## Computed formation energy and band gap for a set of crystals that contain oxygen

We calculated the formation energy and band gap of 11 crystals that contain oxygen with PBE in VASP. The results are collected in the table below.

| crystal | formation energy (eV/atom) | band gap (eV) |
|---|---|---|
| Ir2RuWO8 (Cmmm) | -1.1826 | 0.00 |
| ZnCdO2 (R-3m) | -1.1176 | 0.00 |
| ScCuSn2O6 (R3) | -1.8315 | 0.00 |
| Cr2CuO4 (spinel) | -1.6298 | 0.00 |
| CaRuSeO2 (P4/mmm) | -1.1768 | 0.00 |
| MgSb2O6 (Cmmm) | -1.7042 | 0.23 |
| ScInO3 (P-3m1) | -2.4161 | 0.77 |
| Sc2TaNbO8 (Pmmm) | -3.1070 | 2.18 |
| AlInSiGeO7 (P1) | -2.2325 | 2.79 |
| KScHf2O6 (Amm2) | -3.1369 | 3.41 |
| ScAl2GaO6 (Cm) | -2.7666 | 3.44 |

ZnCdO2 has the highest formation energy, -1.1176 eV/atom. KScHf2O6 has the lowest, -3.1369 eV/atom. The table shows a tendency for the band gap to decrease as the formation energy increases. Some crystals do not fit this tendency. Compare MgSb2O6 and ScCuSn2O6. MgSb2O6 has the higher formation energy, -1.7042 eV/atom against -1.8315 eV/atom. Its band gap, however, is larger: 0.23 eV against 0.00 eV. If we take the 5 crystals that contain scandium, their average formation energy is -2.6516 eV/atom. The remaining crystals average -1.5072 eV/atom.